# Crystals of space group I4/mmm: volume per atom and density

Listed below are 9 crystals of space group I4/mmm with their volume per atom and density, as obtained from LDA calculations in the unnamed code. The column for the mean atomic mass is derived from the chemical formula of each crystal.

<table>
<tr><th>crystal</th><th>volume per atom (Å³)</th><th>density (g/cm³)</th><th>mean atomic mass (u)</th></tr>
<tr><td>ScAl3</td><td>16.9</td><td>3.09</td><td>31</td></tr>
<tr><td>Sc</td><td>24.2</td><td>3.09</td><td>45</td></tr>
<tr><td>Mg3Te</td><td>22.7</td><td>3.66</td><td>50</td></tr>
<tr><td>Cu</td><td>10.9</td><td>9.64</td><td>64</td></tr>
<tr><td>CsH</td><td>32.4</td><td>3.43</td><td>67</td></tr>
<tr><td>YRh2Si2</td><td>15.6</td><td>7.46</td><td>70</td></tr>
<tr><td>LaNi2Ge2</td><td>16.4</td><td>8.12</td><td>80</td></tr>
<tr><td>YOs2Si2</td><td>16.1</td><td>10.83</td><td>105</td></tr>
<tr><td>YIr2Si2</td><td>15.8</td><td>11.10</td><td>106</td></tr>
</table>

The density and the volume per atom largely run in opposite directions: the larger the volume per atom, the lower the density in most cases. An exception to this tendency is YOs2Si2: its volume per atom is larger than that of YRh2Si2 (16.1 Å³ against 15.6 Å³), yet its density is higher (10.83 g/cm³ against 7.46 g/cm³). That YOs2Si2 is denser than YRh2Si2 while taking up more volume per atom is accounted for by the average mass of its atoms, 105 u compared with 70 u. Likewise, a larger volume per atom is obtained for YIr2Si2 than for Cu (15.8 Å³ against 10.9 Å³), while the density of YIr2Si2, at 11.10 g/cm³, is higher than the 9.64 g/cm³ computed for Cu. Although YIr2Si2 has the larger volume per atom, it is the denser of the two because its atoms are heavier on average: 106 u against 64 u for Cu.